A comparison of mean nearest-neighbour distance, Young's modulus and elastic constant C44 among crystals of space group F-43m

The table below lists the mean nearest-neighbour distance, Young's modulus and elastic constant C44 of 12 crystals of space group F-43m, all calculated with PET-OMat-S in UPET.

| crystal | mean nearest-neighbour distance (Å) | Young's modulus (GPa) | C44 (GPa) |
|---|---|---|---|
| TaNbCo4 | 2.51 | 291 | 130 |
| CaCr4CoO8 | 2.03 | 147 | 71 |
| ScZrGaAu | 2.95 | 52 | 44 |
| LiMgCdPd | 2.82 | 57 | 43 |
| AlNi4CuSe8 | 2.42 | 77 | 35 |
| MgHfTlAg | 3.01 | 58 | 34 |
| Sc4MnZnSe8 | 2.57 | 61 | 28 |
| Li2CdAg | 2.86 | 22 | 23 |
| LiNdMgHg | 3.16 | 27 | 17 |
| Na2InTl | 3.28 | 17 | 13 |
| CsRbSnCl6 | 2.76 | 12 | 5 |
| K2InTl | 3.56 | 9 | 3 |

Sorting the crystals by Young's modulus reveals a general tendency for the elastic constant C44 to be higher where the Young's modulus is higher. A counterexample is provided by Sc4MnZnSe8, whose Young's modulus of 61 GPa is higher than the 52 GPa of ScZrGaAu, while its elastic constant C44 of 28 GPa is lower than that of ScZrGaAu, which is 44 GPa.